**Table of bulk modulus, cohesive energy and volume per atom for crystals with the cubic perovskite structure**

The table lists the bulk modulus, cohesive energy and volume per atom of 6 crystals with the cubic perovskite structure, calculated with AFQMC in the unnamed plane-wave code.

| crystal | bulk modulus (GPa) | cohesive energy (eV/atom) | volume per atom (Å³) |
|---|---|---|---|
| SrGeO3 | 211 | 5.3 | 10.9 |
| SiPbO3 | 231 | 5.3 | 10.1 |
| KZnF3 | 77 | 3.8 | 13.3 |
| CaGeO3 | 207 | 5.3 | 10.4 |
| RbZnF3 | 86 | 3.8 | 13.8 |
| CaSiO3 | 242 | 6.1 | 9.1 |

The largest volume per atom in the table belongs to RbZnF3 (13.8 Å³), the smallest volume per atom to CaSiO3 (9.1 Å³). Across the table, a larger volume per atom generally occurs with a lower cohesive energy.